**Density, formation energy, mean nearest-neighbour distance and maximum zone-centre phonon frequency without LO shift for a set of crystals of space group Pmn2_1 that contain silicon**

This table holds 6 crystals of space group Pmn2_1 that contain silicon. Each row gives the density, formation energy, mean nearest-neighbour distance and maximum zone-centre phonon frequency without LO shift, calculated with PET-OMat-S in UPET.

| crystal | density (g/cm³) | formation energy (eV/atom) | mean nearest-neighbour distance (Å) | max. phonon at Γ, no LO shift (cm⁻¹) |
|---|---|---|---|---|
| ZrVSi2 | 5.33 | -0.6367 | 2.515 | 423.5 |
| Ru2SiGe | 8.78 | -0.3781 | 2.471 | 383.3 |
| TaNiSi2 | 9.16 | -0.3323 | 2.464 | 407.7 |
| TiMnSi2 | 4.98 | -0.5170 | 2.429 | 445.9 |
| NiAuSi2 | 8.58 | -0.0900 | 2.342 | 374.6 |
| Ti2SiC | 4.59 | -0.5251 | 2.182 | 532.5 |

Crystals with a higher formation energy mostly have a lower maximum zone-centre phonon frequency without LO shift. An exception is TaNiSi2 against Ru2SiGe: TaNiSi2 has the higher formation energy of the two (-0.3323 eV/atom against -0.3781 eV/atom), yet its maximum zone-centre phonon frequency without LO shift of 407.7 cm⁻¹ is higher than that of Ru2SiGe (383.3 cm⁻¹). NiAuSi2 shows the lowest maximum zone-centre phonon frequency without LO shift, 374.6 cm⁻¹. Ti2SiC shows the highest, 532.5 cm⁻¹.